We calculated the volume per atom and formation energy of 11 crystals of space group P6/mmm that contain silicon. The method was PBE, and the program was VASP. The results fill the table below.

```
crystal      volume per atom (Å³)  formation energy (eV/atom)
Co6MoSi6                    11.63                      −0.472
MgNi6Si6                    12.22                      −0.425
ErCo6Si6                    12.31                      −0.566
ScNi6Si6                    12.31                      −0.569
MgCo6Si4Ge2                 12.35                      −0.371
ZrCr6Si6                    13.06                      −0.396
TbCr6Si6                    13.45                      −0.352
CaZrNi6Si4                  13.65                      −0.607
Y3Fe13Si2                   14.32                      −0.203
YMn3Si2                     14.87                      −0.346
LiHgSi12                    29.85                       0.497
```

- The volume per atom and the formation energy tend to rise together. Where the volume per atom is larger, the formation energy is usually higher too.
- CaZrNi6Si4 and MgNi6Si6 go against the trend. The volume per atom is 13.65 Å³ for CaZrNi6Si4 and 12.22 Å³ for MgNi6Si6. But the formation energy is −0.607 eV/atom for CaZrNi6Si4 and −0.425 eV/atom for MgNi6Si6, so it is lower for CaZrNi6Si4.
- At the top for volume per atom stands LiHgSi12, with 29.85 Å³. At the bottom stands Co6MoSi6, with 11.63 Å³.